# Calculated values of band gaps for crystals that contain magnesium

The table below lists the band gaps of 15 crystals that contain magnesium, as they were calculated with G0W0@PBEsol in VASP. The crystal structures had been relaxed beforehand with PBE. No calculation was needed for the mean atomic mass, which was obtained from the formula of each crystal.

```
crystal    structure  mean atomic mass (u)  band gap (eV)
MgF2        fluorite                    21          10.18
MgCO3           R-3c                    17           8.23
Mg2HfSiO6         R3                    35           6.95
Mg2SiGeO6         R3                    25           6.88
MgZnO2          R-3m                    30           4.22
Mg3ZnO4         P3m1                    25           3.92
MgZnO2         P-4m2                    30           3.57
MgTe        wurtzite                    76           3.48
Mg4ZrN4        P-43m                    27           3.34
MgZnO2        P4/mmm                    30           3.25
Mg4Te3S        P-4m2                    64           3.19
MgZnTe2        P-4m2                    86           2.38
MgZn3O4         Pmm2                    36           2.28
BaMg2P2        P-3m1                    50           1.88
NaMgAs      P6_3/mmc                    41           1.11
```

In most cases, a crystal with a larger band gap than another had a lower mean atomic mass. One exception was Mg2HfSiO6: its band gap was larger than that of Mg4ZrN4 (6.95 eV against 3.34 eV), yet its mean atomic mass, 35 u, was higher than the 27 u of Mg4ZrN4.

With a band gap of 3.25 eV for MgZnO2 (P4/mmm) and 3.19 eV for Mg4Te3S, the two were almost equal in this respect, yet their mean atomic mass differed clearly, at 30 u against 64 u. Among the crystals of the table, MgF2 had the largest band gap, at 10.18 eV, and NaMgAs the smallest, at 1.11 eV.